# Computed maximum gap near the Fermi level and maximum atomic spin moment for point defects in crystals that contain silicon

For 14 point defects in crystals that contain silicon, the maximum gap near the Fermi level and maximum atomic spin moment were calculated with r2SCAN, using VASP 6.6.1, and are collected in the table.

\begin{tabular}{lrrrr}
\hline
crystal & crystal structure & defect & max. gap near the Fermi level (eV) & max. spin moment of an atom (μB) \\
\hline
Cs2SiF6 & Fm-3m & B-doped, cell of 36 atoms & 7.50 & 0.158 \\
Hf2SiSnO8 & I-4m2 & Sn vacancy, cell of 47 atoms & 2.31 & 0.673 \\
Cd2SiGeO6 & R3 & Cd-on-Ge antisite, cell of 40 atoms & 1.79 & 0.218 \\
CrSiTe3 & – & Cr-on-Si antisite, sheet, cell of 30 atoms & 0.24 & 3.327 \\
Si5SnN8 & Pm & N vacancy (site 4 of 8), cell of 27 atoms & 1.26 & 0.203 \\
ZrSiO4 & C2 & 25\% Ga & 3.29 & 0.429 \\
Si3GeO8 & C2 & Al-doped, cell of 24 atoms & 5.18 & 0.167 \\
Si3Sn3N8 & C2 & N vacancy (site 1 of 4), cell of 27 atoms & 0.88 & 0.137 \\
Si2GeO6 & C2 & Cu interstitial, cell of 37 atoms & 1.63 & 0.277 \\
BaTiSi3O9 & P-6c2 & Li interstitial, cell of 29 atoms & 3.65 & 0.823 \\
In2SiGeO7 & Cm & P-doped, cell of 33 atoms & 1.36 & 0.358 \\
ZrSi4GeN8 & I-4 & N vacancy (next to 2 Si), cell of 27 atoms & 0.78 & 0.157 \\
SiC & wurtzite & V-doped, cell of 36 atoms & 1.26 & 0.984 \\
SnSiO4 & P2\_1 & Ga-doped, cell of 24 atoms & 2.55 & 0.468 \\
\hline
\end{tabular}

The maximum gap near the Fermi level is largest for B-doped Cs2SiF6 and smallest for the Cr-on-Si antisite in CrSiTe3, with values of 7.50 eV and 0.24 eV respectively. In these data, the maximum atomic spin moment gives no clear indication of the maximum gap near the Fermi level. The crystals B-doped Cs2SiF6 and the N vacancy in ZrSi4GeN8 have nearly the same maximum atomic spin moment (0.158 μB and 0.157 μB) but clearly different values of maximum gap near the Fermi level (7.50 eV and 0.78 eV). The mean maximum gap near the Fermi level is 0.97 eV for the 3 crystals that contain nitrogen and 2.80 eV for all others.